Results for crystals of space group P-6 that contain germanium: formation energy and lattice parameter a

For 11 crystals of space group P-6 that contain germanium, formation energy and lattice parameter a were calculated with r2SCAN using VASP. The results are given below. The mean atomic mass is not a calculated result. It follows directly from the chemical formula.

```
crystal       formation energy (eV/atom)   a (Å)  mean atomic mass (u)
Ge3Sn3N8                           0.033  8.4440                    49
Zr2Pd12Si3Ge                      −0.633  7.2680                    90
ZrPd12Si3Ge2                      −0.626  6.8528                    89
Pt6SiGeSn                         −0.448  6.7251                   154
Ga2Pt6Ge                          −0.448  6.5956                   154
GaPt6SiGe                         −0.519  6.5934                   149
Pd4SiGe                           −0.623  6.5857                    88
Pd6Si2Ge                          −0.648  6.5526                    85
Hf3Rh3SiGe2                       −0.991  6.5170                   113
Hf3Rh3Si2Ge                       −1.054  6.5113                   108
Ti2Co2SiGe                        −0.657  6.0440                    52
```

The largest lattice parameter a in the table belongs to Ge3Sn3N8 (8.4440 Å), the smallest to Ti2Co2SiGe (6.0440 Å). On the whole, lattice parameter a follows formation energy. Entries with a higher formation energy mostly show a larger lattice parameter a. Compare Ga2Pt6Ge (formation energy −0.448 eV/atom, lattice parameter a 6.5956 Å) with Zr2Pd12Si3Ge (formation energy −0.633 eV/atom, lattice parameter a 7.2680 Å). Here the crystal with the higher formation energy has the smaller lattice parameter a.